### Table of Young's modulus and transverse speed of sound for crystals of three elements

For 11 crystals of three elements, the Young's modulus and transverse speed of sound were calculated with PET-MAD-S 1.6 using UPET, and the results are given below.

```
crystal,structure,Young's modulus (GPa),transverse speed of sound (km/s)
ZrHfN2,Fdd2,412.2,4.05
Sc4GaN5,R-3m,338.8,5.30
Si4GeC3,P-43m,309.3,5.96
TiInRu2,P4/mmm,217.3,2.94
ZrRuSi2,Pmc2_1,211.4,3.58
KNaAu4,P6_3mc,66.5,1.51
CdPbSe2,R-3m,62.6,1.77
In6Sb5As,Cm,54.8,1.94
NaMgBi,P4/nmm,44.6,1.92
Hg6Te5S,P-4m2,34.6,1.29
PdPtBr8,Imm2,19.9,1.13
```

Most crystals with a higher transverse speed of sound also show a higher Young's modulus, although the pattern is not strict. Compare Si4GeC3 and ZrHfN2: the transverse speed of sound is 5.96 km/s for Si4GeC3 and 4.05 km/s for ZrHfN2, yet the Young's modulus of Si4GeC3, 309.3 GPa, is lower than that of ZrHfN2, 412.2 GPa. A further exception is In6Sb5As, which has a higher transverse speed of sound than KNaAu4 (1.94 km/s against 1.51 km/s) but a lower Young's modulus (54.8 GPa against 66.5 GPa). The transverse speed of sound ranges from 1.13 km/s for PdPtBr8 to 5.96 km/s for Si4GeC3.